# Point defects in crystals that contain silicon: outward shift of the neighbours and defect formation energy

This table gives outward shift of the neighbours and defect formation energy for 10 point defects in crystals that contain silicon. Calculations done in SevenNet at the SevenNet-0 level.

| crystal | crystal structure | defect | mean outward shift of neighbours (Å) | defect formation energy (eV) |
|---|---|---|---|---|
| Ti2Pt2SiGe | P-4m2 | Pt-on-Ge antisite, cell of 24 atoms | 0.1 | 0.7 |
| Si3Ge2 | C2/m | Si vacancy (site 3 of 3), cell of 29 atoms | -0.2 | 1.8 |
| SiC | P6_3mc | Si-on-C antisite (site 2 of 2), cell of 32 atoms | 0.3 | 3.8 |
| Ca6SiBiN2 | Fm-3m | Ca vacancy, cell of 39 atoms | 0.1 | 3.0 |
| NiPtSi2 | Pmc2_1 | Si-on-Ni antisite, cell of 32 atoms | 0.1 | 1.9 |
| W2Si3Ge | P2/m | Si-on-Ge antisite, cell of 24 atoms | 0.0 | -0.6 |
| HfCo2Si2 | I4/mmm | Co vacancy, −1.5% biaxial strain in the (001) plane, cell of 24 atoms | -0.2 | 1.0 |
| Co2NiSi6 | P-3m1 | Co-on-Si antisite (next to 4 Co), cell of 36 atoms | 0.2 | -0.5 |
| ZrHfSi2O8 | I-4m2 | Hf-on-Si antisite (site 2 of 2), cell of 36 atoms | 0.2 | 0.9 |
| SiGe4SnN8 | C2/m | Sn-on-Ge antisite (4-fold site), cell of 28 atoms | 0.1 | 0.6 |

Defect formation energy shows no clear dependence on outward shift of the neighbours in these rows. The defect formation energy of the Si-on-C antisite in SiC is the highest here, 3.8 eV. That of the Si-on-Ge antisite in W2Si3Ge is the lowest, -0.6 eV. The defects are neutral. Their energies are for atoms exchanged with the pure elements.